The table lists the distance to the site's neighbours, density of states near the Fermi level and change in volume per atom of 12 point defects in crystals that contain titanium, calculated with LDA in VASP.

| crystal | crystal structure | defect | mean distance to neighbours (Å) | DOS within 0.4 eV of the Fermi level (states/eV per atom) | change in volume (%) |
|---|---|---|---|---|---|
| ZrTiPb2 | Pmma | 12.5% W | 3.1200 | 0.7 | -0.145 |
| TiAu | P4/nmm | 25% Ag | 2.9411 | 0.6 | -0.319 |
| TiCr2 | cubic Laves | Hf-doped, cell of 24 atoms | 2.8448 | 0.7 | 1.355 |
| Ti | P6/mmm | Ta-doped, cell of 36 atoms | 2.8134 | 1.1 | 0.340 |
| TiAl2 | I4_1/amd | Zn-doped, cell of 24 atoms | 2.7666 | 0.5 | -0.509 |
| TiPdPt2Si4 | Pm | 12.5% Sb | 2.7184 | 0.5 | 4.184 |
| TiSi | Pnma | 12.5% Mg | 2.6521 | 0.5 | 2.252 |
| TiMnIn2O6 | P-6m2 | Sn-doped, cell of 30 atoms | 2.4263 | 0.2 | 1.818 |
| ZrTiN2 | R-3m | 25% Pb | 2.3926 | 0.4 | 5.318 |
| HfTiN2 | P4/mmm | W-doped, cell of 32 atoms | 2.2068 | 0.4 | 0.155 |
| TiNbCN | P3m1 | V-doped, cell of 36 atoms | 2.1051 | 0.3 | -0.561 |
| ThTiB4 | Cmmm | 12.5% C | 1.8005 | 0.3 | -2.687 |

No crystal in the table exceeds the distance to the site's neighbours of ZrTiPb2 with 12.5% W, 3.1200 Å, and none falls below that of ThTiB4 with 12.5% C, 1.8005 Å. A higher density of states near the Fermi level tends to come with a larger distance to the site's neighbours. The trend does not always hold. Ta-doped Ti has a higher density of states near the Fermi level than TiAu with 25% Ag (1.1 states/eV per atom against 0.6 states/eV per atom), yet its distance to the site's neighbours is smaller: 2.8134 Å compared with 2.9411 Å. The tendency likewise fails for W-doped HfTiN2 and Sn-doped TiMnIn2O6. With 0.4 states/eV per atom against 0.2 states/eV per atom, W-doped HfTiN2 has the higher density of states near the Fermi level, while its distance to the site's neighbours (2.2068 Å) is smaller than that of Sn-doped TiMnIn2O6 (2.4263 Å). Crystals that contain nitrogen, 3 in number, average 2.2348 Å in distance to the site's neighbours, compared with 2.6759 Å for the rest.